### A survey of product of resistivity and mean free path and Drude plasma energy in crystals of two elements

Here we compare 11 crystals of two elements in terms of their product of resistivity and mean free path and Drude plasma energy. The values were computed with PBEsol, using SIESTA. The crystal structures had been relaxed beforehand with PBE. The mean atomic mass is included for reference. It comes from the formula, not from the calculations.

| crystal | resistivity × mean free path (×10⁻¹⁶ Ω m²) | mean atomic mass (u) | Drude plasma energy (eV) |
|---|---|---|---|
| PdRh (P4/mmm) | 4.340 | 104.66 | 7.356 |
| LiZn (Cmmm) | 9.389 | 36.16 | 7.284 |
| NiRh (P4/mmm) | 4.294 | 80.80 | 6.902 |
| AgPt (P4/mmm) | 8.705 | 151.48 | 6.650 |
| InTe (rock salt) | 12.124 | 121.21 | 6.562 |
| LaC2 (I4/mmm) | 12.408 | 54.31 | 5.741 |
| PdTe2 (CdI2 type) | 13.427 | 120.54 | 5.454 |
| LaTe (rock salt) | 13.633 | 133.25 | 5.056 |
| Ca2N (R-3m) | 32.478 | 31.39 | 2.744 |
| YSb (rock salt) | 54.761 | 105.33 | 2.557 |
| YP (rock salt) | 57.733 | 59.94 | 2.429 |

There is a general tendency for the Drude plasma energy to be lower where the product of resistivity and mean free path is larger. A counterexample is provided by PdRh and NiRh. With a product of resistivity and mean free path of 4.340 ×10⁻¹⁶ Ω m², PdRh lies above NiRh at 4.294 ×10⁻¹⁶ Ω m², but its Drude plasma energy, at 7.356 eV, is higher than the 6.902 eV found for NiRh. The Drude plasma energy is highest for PdRh (7.356 eV) and lowest for YP (2.429 eV).